# Crystals that contain germanium: band gap and mean nearest-neighbour distance

Calculations with LDA in CP2K 2026.2 gave the band gap and mean nearest-neighbour distance listed here for 8 crystals that contain germanium. The column of mean atomic mass is derived from the formula alone and involves no calculation.

```
crystal	band gap (eV)	mean nearest-neighbour distance (Å)	mean atomic mass (u)
InGeSbTe4 (R3m)	0.000	2.94	117.09
Ti2SiGe (P-6m2)	0.000	2.54	49.11
Ga4GeSb2Te (I-42m)	0.164	2.51	90.33
Si3Ge6SnPb2 (P31m)	0.000	2.47	87.76
Si7Ge3 (Imm2)	0.388	2.35	41.45
Ge2Sn3C3 (Cmm2)	0.000	1.97	67.18
Ga2SiGeO7 (Cm)	3.287	1.71	32.01
GeO2 (P2_13)	3.840	1.71	34.88
```

A larger band gap is, as a rule, accompanied by a lower mean atomic mass. Compare Ga4GeSb2Te and Ti2SiGe: the band gap is 0.164 eV for Ga4GeSb2Te and 0.000 eV for Ti2SiGe, while the mean atomic mass is 90.33 u and 49.11 u. So the crystal with the larger band gap here has the higher mean atomic mass.

Calculations of this kind do not show whether all of these crystals can be made. Some exist only on paper.